### Crystals of space group Pmn2_1 that contain oxygen: Young's modulus, bulk modulus and volume per atom

For 10 crystals of space group Pmn2_1 that contain oxygen, the Young's modulus, bulk modulus and volume per atom were calculated with MACE-MPA-0 using MACE 0.3.16, and the results are given below.

```
crystal    Young's modulus (GPa)  bulk modulus (GPa)  volume per atom (Å³)
VWO5                       143.2               132.3                13.520
Li2CdSiO4                  102.8                79.2                11.623
MgCuO2                      78.8               120.2                11.954
MgBi2O6                    126.3                83.4                14.030
Ca2SeSO6                    71.5                63.1                14.648
CaMgO2                      86.7                82.7                14.010
LaLu2YO6                   180.4               144.6                14.121
NbAlO4                     112.7               122.5                13.768
Li2CdGeO4                   95.7                79.5                12.313
Sc2SnPbO6                  160.9               139.8                12.971
```

Of all entries, Ca2SeSO6 has the largest volume per atom, at 14.648 Å³, and Li2CdSiO4 the smallest, at 11.623 Å³. The Young's modulus and the volume per atom appear to be unrelated for the crystals listed here.